For 13 crystals of two elements, we calculate the elastic constant C13 and longitudinal speed of sound with MEAM, running the calculations in LAMMPS, and collect the results in the table below.

```
crystal	structure	C13 (GPa)	longitudinal speed of sound (km/s)
CuAg	R-3m	111	4.46
Cu4Pt	R-3m	119	4.49
FePd	WC type	125	4.84
CoCu	P4/nmm	129	5.14
CoCu2	P-3m1	122	5.35
CoCu	P-3m1	120	5.46
MnFe2	CdI2 type	84	5.69
Co2Cu	P-3m1	137	5.70
CoCu	NiAs type	148	5.73
Mn3Fe13	P4/mmm	133	5.93
Co7Ni2	P-31m	138	6.04
CoNi2	CdI2 type	137	6.12
AlN	wurtzite	177	10.06
```

Between MnFe2, at 84 GPa, and AlN, at 177 GPa, lie the elastic constants C13 of all the other crystals. Crystals with a higher longitudinal speed of sound mostly have a higher elastic constant C13 as well. The trend does not hold for MnFe2 and FePd. The longitudinal speed of sound of MnFe2 (5.69 km/s) exceeds that of FePd (4.84 km/s), while the elastic constant C13 of MnFe2 (84 GPa) is lower than the 125 GPa of FePd. Similar longitudinal speeds of sound do not guarantee similar elastic constants C13. MnFe2 has 5.69 km/s and 84 GPa, while CoCu (NiAs type) has 5.73 km/s and 148 GPa.